Minimum optical phonon frequency, mean nearest-neighbour distance and maximum zone-centre phonon frequency without LO shift for crystals of space group P4/mmm

Calculated values of minimum optical phonon frequency, mean nearest-neighbour distance and maximum zone-centre phonon frequency without LO shift follow for 9 crystals of space group P4/mmm. Method: r2SCAN. Program: VASP.

| crystal | min. optical phonon at Γ (cm⁻¹) | mean nearest-neighbour distance (Å) | max. phonon at Γ, no LO shift (cm⁻¹) |
|---|---|---|---|
| Ca2MgAsN | 39.00 | 2.4300 | 554 |
| ZrHfN2 | 176.05 | 2.2738 | 516 |
| K2PdCl4 | 88.79 | 2.5785 | 323 |
| Al3Rh | 121.11 | 2.6399 | 322 |
| K2PtBr4 | 52.95 | 2.7255 | 226 |
| NiW | 172.98 | 2.6376 | 224 |
| CsCd4As3 | 39.94 | 2.8797 | 185 |
| NiAu2Sn | 13.16 | 2.8344 | 155 |
| K2BrCl | 55.93 | 3.2298 | 148 |

K2BrCl has the largest mean nearest-neighbour distance in the table, at 3.2298 Å, and ZrHfN2 the smallest, at 2.2738 Å. Broadly, as the mean nearest-neighbour distance rises here, the maximum zone-centre phonon frequency without LO shift falls. One exception: Ca2MgAsN has a larger mean nearest-neighbour distance than ZrHfN2, 2.4300 Å against 2.2738 Å, but a higher maximum zone-centre phonon frequency without LO shift, 554 cm⁻¹ against 516 cm⁻¹.